Set: 6 point defects in crystals that contain rubidium. Quantities: distance to the site's neighbours and change in volume per atom. Source: PBE calculations in VASP 6.6.1.

| crystal | crystal structure | defect | mean distance to neighbours (Å) | change in volume (%) |
|---|---|---|---|---|
| Rb | bcc | K-doped, cell of 32 atoms | 4.85 | −0.340 |
| Rb2KGaF6 | Fm-3m | Na-doped, cell of 40 atoms | 2.46 | −2.951 |
| RbVCl3 | P6_3/mmc | 8.33% S | 2.36 | −1.402 |
| RbLuO2 | R-3m | 14.3% Hf | 2.15 | −0.997 |
| RbKAl2Ge2O8 | P3 | 12.5% H | 1.97 | 6.263 |
| RbNa2BO3 | Pmmn | 8.33% H | 1.26 | 6.983 |

Top of the range in change in volume per atom: RbNa2BO3 with 8.33% H, 6.983 %. Bottom: Na-doped Rb2KGaF6, −2.951 %. In most cases, where the distance to the site's neighbours is larger, the change in volume per atom is smaller.

The trend fails for K-doped Rb against RbVCl3 with 8.33% S. Distance to the site's neighbours: 4.85 Å and 2.36 Å. Change in volume per atom: −0.340 % and −1.402 %. The change in volume per atom of K-doped Rb is larger despite the larger distance to the site's neighbours. Group 1: the 3 crystals that contain oxygen, mean change in volume per atom 4.083 %. Group 2: all others, mean change in volume per atom −1.564 %.